Substitution energy and maximum gap near the Fermi level in a set of point defects in crystals that contain barium

We calculated the substitution energy and maximum gap near the Fermi level of 10 point defects in crystals that contain barium with PBEsol in VASP, and the table collects the results.

| crystal | crystal structure | defect | substitution energy (eV) | max. gap near the Fermi level (eV) |
|---|---|---|---|---|
| Ba4Ta2O9 | P6_3/m | Sr-doped, cell of 30 atoms | -0.752 | 4.128 |
| Ba2Zr7O16 | R-3 | Ta-doped, cell of 25 atoms | 2.435 | 3.641 |
| BaWO4 | I4_1/a | S-doped, cell of 24 atoms | 3.109 | 3.322 |
| BaZrO3 | cubic perovskite | Ca-doped, cell of 40 atoms | 0.601 | 3.230 |
| Ba2LaSbO6 | R-3 | Zn-doped, cell of 40 atoms | 7.448 | 3.147 |
| Ba3Hf2SnO9 | P4/mmm | Sr-doped, cell of 30 atoms | 0.241 | 2.740 |
| Ba2SrTi3O9 | Amm2 | La-doped, cell of 30 atoms | -1.394 | 2.021 |
| BaTiS4 | C2/c | Zr-doped, cell of 48 atoms | -0.506 | 1.296 |
| BaSnO3 | cubic perovskite | Pb-doped, cell of 35 atoms | 4.228 | 0.797 |
| Ba2TiSnO6 | Fm-3m | Bi-doped, cell of 40 atoms | 2.928 | 0.695 |

The highest substitution energy belongs to Zn-doped Ba2LaSbO6, at 7.448 eV. The lowest belongs to La-doped Ba2SrTi3O9, at -1.394 eV. In this table, the substitution energy and the maximum gap near the Fermi level show no clear relation. All defects here carry no charge. Their energies assume that atoms are exchanged with the pure elements.